# Sheets that contain phosphorus: electron affinity, ionisation energy and band gap

For 7 sheets that contain phosphorus, the electron affinity, ionisation energy and band gap were calculated with HSE06, using VASP 6.6.1. The values are given in the table below. The crystal structures had been relaxed with rev-vdW-DF2 before these calculations.

| crystal | form | electron affinity (eV) | ionisation energy (eV) | band gap (eV) |
|---|---|---|---|---|
| BP | 2 layers | 4.7 | 5.5 | 0.82 |
| B3P2N | 2 layers | 3.9 | 4.7 | 0.86 |
| GePbPBr | 2 layers | 4.5 | 5.5 | 1.06 |
| CrPSe4 | single layer | 4.8 | 6.0 | 1.16 |
| Ti2Tl2AsPSe10 | 2 layers | 4.5 | 6.1 | 1.59 |
| CrPS4 | 2 layers | 4.5 | 6.6 | 2.10 |
| CdPSe3 | 2 layers | 4.0 | 6.3 | 2.24 |

Crystals with a higher ionisation energy mostly have a larger band gap as well. This does not hold for BP and B3P2N. The ionisation energy of BP is higher (5.5 eV against 4.7 eV), but its band gap is smaller (0.82 eV against 0.86 eV).